Calculations with LDA in CP2K yield the maximum atomic spin moment, degree of spin polarisation near the Fermi level and density of states near the Fermi level for 12 crystals of two elements. These values make up the table. The calculations start from structures relaxed with another method, PBEsol.

```json
[
  {"crystal": "MnGa4", "structure": "Im-3m", "max. spin moment of an atom (μB)": 0.629, "degree of spin polarisation (%)": 47.1, "DOS within 0.2 eV of the Fermi level (states/eV per atom)": 0.438},
  {"crystal": "FeGe", "structure": "P2_13", "max. spin moment of an atom (μB)": 1.188, "degree of spin polarisation (%)": 73.7, "DOS within 0.2 eV of the Fermi level (states/eV per atom)": 0.823},
  {"crystal": "ZnCo", "structure": "WC type", "max. spin moment of an atom (μB)": 1.367, "degree of spin polarisation (%)": 65.8, "DOS within 0.2 eV of the Fermi level (states/eV per atom)": 1.088},
  {"crystal": "FeSn", "structure": "P6/mmm", "max. spin moment of an atom (μB)": 2.048, "degree of spin polarisation (%)": 25.9, "DOS within 0.2 eV of the Fermi level (states/eV per atom)": 0.789},
  {"crystal": "GaFe", "structure": "P2_13", "max. spin moment of an atom (μB)": 2.078, "degree of spin polarisation (%)": 49.2, "DOS within 0.2 eV of the Fermi level (states/eV per atom)": 0.712},
  {"crystal": "AlFe3", "structure": "Cu3Au type", "max. spin moment of an atom (μB)": 2.350, "degree of spin polarisation (%)": 47.7, "DOS within 0.2 eV of the Fermi level (states/eV per atom)": 0.475},
  {"crystal": "VFe4", "structure": "Fmmm", "max. spin moment of an atom (μB)": 2.399, "degree of spin polarisation (%)": 29.2, "DOS within 0.2 eV of the Fermi level (states/eV per atom)": 0.763},
  {"crystal": "FeCo2", "structure": "I4/mmm", "max. spin moment of an atom (μB)": 2.639, "degree of spin polarisation (%)": 55.8, "DOS within 0.2 eV of the Fermi level (states/eV per atom)": 0.755},
  {"crystal": "Fe3Co", "structure": "Immm", "max. spin moment of an atom (μB)": 2.650, "degree of spin polarisation (%)": 23.5, "DOS within 0.2 eV of the Fermi level (states/eV per atom)": 0.482},
  {"crystal": "Fe4Co", "structure": "I4/mmm", "max. spin moment of an atom (μB)": 2.652, "degree of spin polarisation (%)": 11.6, "DOS within 0.2 eV of the Fermi level (states/eV per atom)": 0.570},
  {"crystal": "CrSn2", "structure": "P6_422", "max. spin moment of an atom (μB)": 3.090, "degree of spin polarisation (%)": 7.1, "DOS within 0.2 eV of the Fermi level (states/eV per atom)": 0.710},
  {"crystal": "MnO", "structure": "P4_2/mmc", "max. spin moment of an atom (μB)": 3.389, "degree of spin polarisation (%)": 0.7, "DOS within 0.2 eV of the Fermi level (states/eV per atom)": 0.575}
]
```

As a rule, a higher degree of spin polarisation near the Fermi level goes with a smaller maximum atomic spin moment, though the rule need not hold for every pair. One exception is FeCo2. Its degree of spin polarisation near the Fermi level of 55.8 % exceeds the 25.9 % of FeSn, but its maximum atomic spin moment (2.639 μB) is larger than that of FeSn (2.048 μB). With a degree of spin polarisation near the Fermi level of 47.1 %, MnGa4 is close to AlFe3 at 47.7 %. Its maximum atomic spin moment of 0.629 μB, however, lies well apart from the 2.350 μB of AlFe3. Among these crystals, MnO reaches the largest maximum atomic spin moment. The crystal with the smallest maximum atomic spin moment is MnGa4.